## Formation energy, lattice parameter c and volume per atom of crystals with the wurtzite structure: calculated values

Calculations with PET-OMAD-S in UPET 0.3.1 gave the formation energy, lattice parameter c and volume per atom shown below for 18 crystals with the wurtzite structure. Unlike the other columns, the mean atomic mass is fixed by the formula alone.

```
crystal  formation energy (eV/atom)  c (Å)  mean atomic mass (u)  volume per atom (Å³)
HgSe                        −0.2003  7.096                 139.8                  28.8
WAs                          0.3626  8.789                 129.4                  16.9
LuSe                        −1.1728  8.038                 127.0                  28.5
HgS                         −0.1897  6.777                 116.3                  25.3
IrSi                        −0.0406  6.007                 110.2                  18.6
TaN                         −0.8894  6.048                  97.5                  12.8
HfN                         −1.5294  5.690                  96.2                  14.3
GaSb                        −0.1215  7.098                  95.7                  28.5
AlSb                        −0.1148  7.139                  74.4                  29.1
InP                         −0.2005  6.815                  72.9                  25.4
ZnSe                        −0.6701  6.538                  72.2                  22.4
BeTe                        −0.3452  6.531                  68.3                  22.1
MoN                         −0.3148  6.201                  55.0                  11.5
NbN                         −0.8797  6.022                  53.5                  12.8
MgSe                        −1.2185  6.779                  51.6                  26.1
ZnS                         −0.8271  6.209                  48.7                  19.2
CuH                          0.0770  4.593                  32.3                   7.7
AlN                         −1.4941  4.985                  20.5                  10.5
```

Sorting by lattice parameter c shows a tendency: a larger lattice parameter c is usually paired with a larger volume per atom. The tendency does not hold for WAs and MgSe. Although WAs has the larger lattice parameter c, 8.789 Å against 6.779 Å, its volume per atom of 16.9 Å³ is smaller than the 26.1 Å³ of MgSe. Averaged over the 5 crystals that contain nitrogen, the volume per atom is 12.4 Å³. Over the remaining crystals it is 23.0 Å³.